Here we compare 6 point defects in crystals that contain zinc. For each, the table gives the gap between filled and empty levels and maximum shift of a host atom. These were calculated with PBE, using GPAW 26.7.0.

| crystal | crystal structure | defect | gap between filled and empty levels (eV) | max. shift of a host atom (Å) |
|---|---|---|---|---|
| MgZnO2 | Pmn2_1 | Mg vacancy, cell of 31 atoms | 0.000 | 0.45 |
| ZnCd5Se5S | Pm | Cd vacancy (site 5 of 5), cell of 23 atoms | 0.000 | 0.17 |
| Zn4Te3Se | R3m | Zn vacancy (site 1 of 4), cell of 31 atoms | 0.000 | 0.24 |
| ZnGeAs2 | I-42d | Ge interstitial, cell of 33 atoms | 0.218 | 1.70 |
| ZnCd2Te3 | P3m1 | Te vacancy (next to 4 Cd), cell of 23 atoms | 0.896 | 1.25 |
| Zn3CdS4 | P3m1 | S vacancy (site 2 of 4), cell of 31 atoms | 1.451 | 0.66 |

Among the crystals that contain cadmium, 3 in all, the mean gap between filled and empty levels is 0.782 eV. Among the remaining ones it is 0.073 eV. The gap between filled and empty levels and the maximum shift of a host atom tend to go together. A larger gap between filled and empty levels mostly comes with a larger maximum shift of a host atom. One exception is the S vacancy in Zn3CdS4 against the Ge interstitial in ZnGeAs2. The S vacancy in Zn3CdS4 has the larger gap between filled and empty levels (1.451 eV against 0.218 eV). Yet its maximum shift of a host atom is smaller: 0.66 Å against 1.70 Å.